Results for films that contain arsenic: minimum direct gap, surface energy, ionisation energy and electron affinity

The following 12 films that contain arsenic were calculated with PBE. The program was VASP. The table shows their minimum direct gap, surface energy, ionisation energy and electron affinity.

```
crystal	crystal structure	film	minimum direct gap (eV)	surface energy (J/m²)	ionisation energy (eV)	electron affinity (eV)
Cs6InAs3(010)	P2_1/m	6.5 Å	0.3	0.125	1.86	1.606
GaInAsN(11-20)	R3m	5.6 Å	0.5	0.142	4.69	4.533
GaIn2Sb2As(010)	Cm	4.5 Å	1.4	0.321	4.92	3.766
Ga4As3P(11-20)	R3m	4.0 Å	1.8	0.453	5.31	3.694
Al2Ga2InAs5(010)	Cm	4.1 Å	1.8	0.463	5.36	3.624
In2AsP(11-20)	P3m1	6.4 Å	1.3	0.474	5.32	4.163
InAs(110)	zinc blende	6.5 Å	0.8	0.482	4.90	4.371
Al2GaAsP2(11-20)	P3m1	3.9 Å	2.1	0.603	5.74	3.705
Al2AsP(11-20)	P3m1	5.9 Å	1.4	0.755	5.55	4.457
Ga6AsP5(100)	C2	5.9 Å	0.4	0.780	5.27	4.871
Al5AsP4(100)	I-4	17.6 Å	1.1	1.451	5.13	4.553
BAsO4(100)	I-4	6.9 Å	3.3	1.517	7.04	3.731
```

The ionisation energy reaches its maximum for BAsO4(100) and its minimum for Cs6InAs3(010). The two values are 7.04 eV and 1.86 eV. A trend is visible. Crystals with a larger minimum direct gap mostly show a higher ionisation energy. GaIn2Sb2As(010) is an exception. Its minimum direct gap is larger than that of Ga6AsP5(100) (1.4 eV against 0.4 eV). Yet its ionisation energy, 4.92 eV, is lower than that of Ga6AsP5(100), 5.27 eV.